Shear modulus and effective electron mass of crystals that contain silver

For 11 crystals that contain silver we calculated the shear modulus and effective electron mass with PBEsol in VASP 6.6.1, and the results are gathered in the table below.

```
crystal       structure  shear modulus (GPa)  electron mass (mₑ)
Y2Ti4AgAuO12         Pm                   27               6.108
NbAg3TeS3           R3m                   14               1.263
Li3AgH4F8          R-3m                   15               0.697
K4AgAuP2           C2/m                   13               0.290
K3AgBr4           Pm-3m                    9               0.288
RbAg3IBrCl2      P4/mmm                   10               0.227
Na6AgAuO2         Fm-3m                   20               0.197
ZnAg2SiS4           I-4                   21               0.192
CuAg3I4           P-43m                    8               0.146
AlGaAg2Se4          I-4                   18               0.085
SrAg2Se2          P-3m1                   17               0.070
```

Knowing the shear modulus of a crystal here does not tell you much about its effective electron mass, since the two are not related in any obvious way. Averaged over the 3 crystals that contain gold, the shear modulus is 20 GPa, compared with 14 GPa for the rest.